**Crystals that contain yttrium compared by formation energy, volume per atom and band gap**

The table lists 18 crystals that contain yttrium with their formation energy, volume per atom and band gap. We calculate all values with r2SCAN+D3(BJ) in the unnamed plane-wave code.

| crystal | structure | formation energy (eV/atom) | volume per atom (Å³) | band gap (eV) |
|---|---|---|---|---|
| Y2Si2O7 | P2_1/m | −3.542 | 12.72 | 6.03 |
| Y2O3 | Pbcn | −3.871 | 13.98 | 4.91 |
| YGa3O6 | R3 | −2.510 | 10.54 | 3.76 |
| Y2ScAlO6 | P-6m2 | −3.726 | 12.55 | 3.65 |
| PaYO4 | I4_1/amd | −4.065 | 12.77 | 3.25 |
| YVO4 | I4_1/a | −3.298 | 11.69 | 3.18 |
| YTaO4 | P-4m2 | −3.365 | 11.29 | 2.87 |
| YScV2O8 | I-4 | −3.208 | 11.00 | 2.87 |
| KYS2 | R-3m | −2.294 | 25.39 | 2.71 |
| YSiTe3 | P-31m | −0.918 | 33.21 | 1.14 |
| YSc2InN4 | I4/mmm | −1.566 | 12.46 | 1.01 |
| Y2Bi2Te3S3 | Pm | −1.161 | 30.13 | 0.88 |
| YScAlN3 | P3m1 | −1.766 | 11.27 | 0.70 |
| Y3Sc4N7 | C2/m | −2.120 | 12.68 | 0.42 |
| YOs4Sb12 | Im-3 | −0.189 | 23.71 | 0.00 |
| Y2Bi2PCl | P3m1 | −0.869 | 28.93 | 0.00 |
| YV3O6 | R3 | −2.916 | 10.73 | 0.00 |
| Y2Bi2SbCl | P3m1 | −0.695 | 31.87 | 0.00 |

The formation energy ranges from −4.065 eV/atom for PaYO4 to −0.189 eV/atom for YOs4Sb12. Crystals with a larger band gap mostly have a lower formation energy. An exception is YSiTe3 against YV3O6: YSiTe3 has the larger band gap of the two (1.14 eV against 0.00 eV), yet its formation energy of −0.918 eV/atom is higher than that of YV3O6 (−2.916 eV/atom). The mean formation energy is −3.389 eV/atom for the 9 crystals that contain oxygen and −1.286 eV/atom for all others.